Table of maximum zone-centre phonon frequency without LO shift and mean nearest-neighbour distance for crystals of three elements

Calculated maximum zone-centre phonon frequency without LO shift and mean nearest-neighbour distance of 15 crystals of three elements. Method SevenNet-l3i5, program SevenNet 0.13.0.

\begin{tabular}{lrr}
\hline
crystal & max. phonon at Γ, no LO shift (cm⁻¹) & mean nearest-neighbour distance (Å) \\
\hline
Ge3Sn3N8 (R-3m) & 663 & 2.01 \\
ZrSnO3 (R3m) & 526 & 2.10 \\
Ag3SbO4 (P-43n) & 608 & 2.11 \\
TaVN2 (P-6m2) & 745 & 2.13 \\
SrNb2C2 (P2/m) & 588 & 2.26 \\
Ca3ZnO4 (Pm-3m) & 404 & 2.36 \\
MgZn7S8 (Pm) & 358 & 2.37 \\
ZnHgS2 (P3m1) & 310 & 2.42 \\
Si5Ge6Sn (C2) & 348 & 2.44 \\
Hf3NbS8 (I-42m) & 379 & 2.48 \\
Mn3Co2Ni (P4/mmm) & 227 & 2.49 \\
CoCuSn8 (C222) & 153 & 2.71 \\
Mg4AsI5 (P-62m) & 284 & 2.73 \\
SrZn2Ga2 (P4/nmm) & 186 & 2.73 \\
NaLiTe2 (P6\_3/mmc) & 161 & 3.01 \\
\hline
\end{tabular}

NaLiTe2 tops the table in mean nearest-neighbour distance with 3.01 Å, and Ge3Sn3N8 comes last with 2.01 Å. Crystals with a higher maximum zone-centre phonon frequency without LO shift mostly have a smaller mean nearest-neighbour distance. An exception is TaVN2: its maximum zone-centre phonon frequency without LO shift is higher than that of ZrSnO3 (745 cm⁻¹ against 526 cm⁻¹), yet its mean nearest-neighbour distance is larger (2.13 Å against 2.10 Å). The same holds for Hf3NbS8 against ZnHgS2, where the maximum zone-centre phonon frequency without LO shift is higher for Hf3NbS8 (379 cm⁻¹ against 310 cm⁻¹) while the mean nearest-neighbour distance is larger (2.48 Å against 2.42 Å).